Crystals of two elements: maximum zone-centre phonon frequency without LO shift, elastic constant C44, elastic constant C11 and elastic constant C12

For 11 crystals of two elements, we calculated the maximum zone-centre phonon frequency without LO shift, elastic constant C44, elastic constant C11 and elastic constant C12 with SevenNet-l3i5, using SevenNet 0.13.0. The results are collected in the table that follows.

\begin{tabular}{lrrrrr}
\hline
crystal & structure & max. phonon at Γ, no LO shift (cm⁻¹) & C44 (GPa) & C11 (GPa) & C12 (GPa) \\
\hline
Ta4C5 & I4/m & 689.09 & 129.91 & 486 & 131.1 \\
ZrC & rock salt & 295.45 & 134.77 & 458 & 106.8 \\
Al2O3 & R-3c & 716.12 & 127.81 & 439 & 149.8 \\
CuIr & NiAs type & 240.50 & 45.56 & 419 & 230.5 \\
MnFe2 & CdI2 type & 243.97 & 52.79 & 334 & 128.6 \\
Ni3Si & Cu3Au type & 307.33 & 103.77 & 280 & 174.2 \\
Zr3P4 & I-43d & 296.51 & 45.22 & 203 & 123.3 \\
GaNi & CsCl type & 188.89 & 44.44 & 144 & 146.0 \\
Th5Sb3 & P6\_3/mcm & 138.18 & 12.84 & 122 & 70.8 \\
MnAg & CsCl type & 160.78 & 62.00 & 115 & 124.5 \\
ZnTe & zinc blende & 168.62 & 28.40 & 60 & 38.2 \\
\hline
\end{tabular}

The maximum zone-centre phonon frequency without LO shift and the elastic constant C11 are broadly linked, in that crystals with a higher maximum zone-centre phonon frequency without LO shift mostly show a higher elastic constant C11. One exception is Zr3P4. Its maximum zone-centre phonon frequency without LO shift of 296.51 cm⁻¹ is higher than the 240.50 cm⁻¹ of CuIr, but its elastic constant C11, at 203 GPa, is lower than that of CuIr, at 419 GPa. No crystal here exceeds Al2O3 in maximum zone-centre phonon frequency without LO shift, which reaches 716.12 cm⁻¹, and none falls below Th5Sb3, at 138.18 cm⁻¹.